We calculated the band gap, density of states near the Fermi level, mean nearest-neighbour distance and work function of 12 films with (11-20) faces with PBE, using the unnamed plane-wave code, and the results are collected in the table.

\begin{tabular}{lrrrrrr}
\hline
crystal & crystal structure & film & band gap (eV) & DOS within 0.2 eV of the Fermi level (states/eV per atom) & mean nearest-neighbour distance (Å) & work function (eV) \\
\hline
NbSiC2(11-20) & P3m1 & 6.4 Å & 0.00 & 0.25 & 1.90 & 4.202 \\
Si3GeSn2C4(11-20) & P3m1 & 5.2 Å & 0.00 & 0.28 & 1.96 & 4.661 \\
NaCu4Sb2(11-20) & R-3m & 6.4 Å & 0.00 & 0.36 & 2.59 & 3.904 \\
SiGe6C(11-20) & P3m1 & 5.8 Å & 0.00 & 0.40 & 2.25 & 4.686 \\
HfTiCN(11-20) & R3m & 9.5 Å & 0.00 & 0.41 & 2.10 & 3.300 \\
NbN(11-20) & WC type & 10.4 Å & 0.00 & 0.47 & 2.17 & 4.048 \\
TaVC2(11-20) & R-3m & 9.2 Å & 0.00 & 0.47 & 2.08 & 4.117 \\
CoPtSi4(11-20) & R-3m & 5.8 Å & 0.00 & 0.48 & 2.31 & 4.871 \\
Al2Tl2CoAu(11-20) & R-3m & 6.3 Å & 0.00 & 0.69 & 2.55 & 4.112 \\
Co3Ag2Rh(11-20) & – & 8 Å, Rh at the surface & 0.00 & 1.26 & 2.50 & 4.467 \\
CoNiPt(11-20) & P3m1 & 5.3 Å & 0.00 & 1.27 & 2.42 & 4.766 \\
Zr3Hf2Ga(11-20) & – & 10 Å, Ga at the surface & 0.00 & 1.27 & 2.97 & 3.598 \\
\hline
\end{tabular}

No crystal in the table exceeds Zr3Hf2Ga(11-20) in mean nearest-neighbour distance, which reaches 2.97 Å there, and none falls below NbSiC2(11-20), at 1.90 Å. There is a tendency here: where the density of states near the Fermi level is higher, the mean nearest-neighbour distance is mostly larger as well. One exception is CoPtSi4(11-20) compared with NaCu4Sb2(11-20). Although the density of states near the Fermi level of CoPtSi4(11-20) is higher, at 0.48 states/eV per atom against 0.36 states/eV per atom, its mean nearest-neighbour distance of 2.31 Å is smaller than the 2.59 Å of NaCu4Sb2(11-20). A second exception concerns TaVC2(11-20) and SiGe6C(11-20). TaVC2(11-20) has the higher density of states near the Fermi level, 0.47 states/eV per atom against 0.40 states/eV per atom, yet its mean nearest-neighbour distance is smaller than that of SiGe6C(11-20), 2.08 Å against 2.25 Å.